Calculated values: elastic constant C13 and elastic constant C12 of crystals of space group I4/mmm

Listed here are the elastic constant C13 and elastic constant C12 of 8 crystals of space group I4/mmm. Each value was computed with PBE in VASP 6.6.1.

```json
[
  {"crystal": "CsK3I2Br2", "C13 (GPa)": 4.0, "C12 (GPa)": 3.49},
  {"crystal": "NaLi2F3", "C13 (GPa)": 33.5, "C12 (GPa)": 27.89},
  {"crystal": "Sc2SeO2", "C13 (GPa)": 37.5, "C12 (GPa)": 58.73},
  {"crystal": "Bi2TeO2", "C13 (GPa)": 42.0, "C12 (GPa)": 64.91},
  {"crystal": "Ba2SnO4", "C13 (GPa)": 62.7, "C12 (GPa)": 46.43},
  {"crystal": "Al3Mo", "C13 (GPa)": 79.7, "C12 (GPa)": 178.79},
  {"crystal": "Y2Sc3N5", "C13 (GPa)": 89.3, "C12 (GPa)": 76.89},
  {"crystal": "Nb2WMo2", "C13 (GPa)": 144.8, "C12 (GPa)": 152.39}
]
```

Where the elastic constant C13 is higher, the elastic constant C12 is mostly higher as well. This does not hold for Ba2SnO4 and Sc2SeO2. Ba2SnO4 has the higher elastic constant C13 of the two, 62.7 GPa against 37.5 GPa. Its elastic constant C12 of 46.43 GPa is lower than the 58.73 GPa of Sc2SeO2. At 178.79 GPa, the elastic constant C12 of Al3Mo is the highest here. The elastic constant C12 of CsK3I2Br2, 3.49 GPa, is the lowest.